## Table of volume per atom and density for crystals of three elements

I ran PET-OMat-S calculations in UPET for 9 crystals of three elements, and the table gives their volume per atom and density. Mean atomic masses are taken from the formulas and are not calculated results.

```
crystal,volume per atom (Å³),mean atomic mass (u),density (g/cm³)
BaMg2Pb2 (P4/nmm),31.359,120.1,6.358
In8As3P5 (Pm),27.605,81.1,4.881
PbSb2O6 (R-3m),13.491,60.7,7.477
CaCo2Ge2 (I4/mmm),16.383,60.6,6.146
MnFeCo2 (Imm2),11.648,57.2,8.149
Ga3InP4 (R3m),22.229,56.0,4.182
YGaN2 (Pmc2_1),14.755,46.7,5.251
Al3As2P (Cm),22.607,43.6,3.204
AlPO4 (I-4),16.093,20.3,2.097
```

Where the mean atomic mass is higher, the density is mostly higher too. Against this trend, In8As3P5 has a density of 4.881 g/cm³, which is lower than the 8.149 g/cm³ of MnFeCo2, although its mean atomic mass of 81.1 u is higher than the 57.2 u of MnFeCo2. More room per atom makes In8As3P5 the less dense crystal. With 27.605 Å³ against 11.648 Å³ for MnFeCo2, the volume outweighs the heavier atoms of In8As3P5. Of the crystals in the table, MnFeCo2 has the highest density, at 8.149 g/cm³, and AlPO4 has the lowest density, at 2.097 g/cm³.